Calculations with PET-MAD-S 1.6, run in UPET 0.3.1, provide the shear modulus and minimum optical phonon frequency of the 11 crystals of space group Fmm2 in the table below.

```
crystal       shear modulus (GPa)  min. optical phonon at Γ (cm⁻¹)
Cs2PtH3F3                     7.3                             68.8
Ag2HgSnTe2S2                 12.3                             20.0
VWMoSi6                     170.7                            153.6
ZnRh2Ge3                     44.9                             66.1
InRh2Ge3                     45.3                             76.3
NbWMoSi6                    157.9                            151.5
ZnCu2PbSe2S2                 23.6                             62.5
W4Mo3                       113.8                             52.5
WMo3N4                      116.7                             94.5
W5Si7Ge3                    161.9                             95.2
TaWMoSi6                    159.8                            138.8
```

In most cases, a crystal with a higher shear modulus also shows a higher minimum optical phonon frequency. W4Mo3 runs against this tendency: its shear modulus is higher than that of Cs2PtH3F3 (113.8 GPa against 7.3 GPa), yet its minimum optical phonon frequency is lower (52.5 cm⁻¹ against 68.8 cm⁻¹). Of all entries, VWMoSi6 has the highest minimum optical phonon frequency, at 153.6 cm⁻¹, and Ag2HgSnTe2S2 the lowest minimum optical phonon frequency, at 20.0 cm⁻¹. The results do not tell us whether each of these crystals can be made. Some are known only on paper.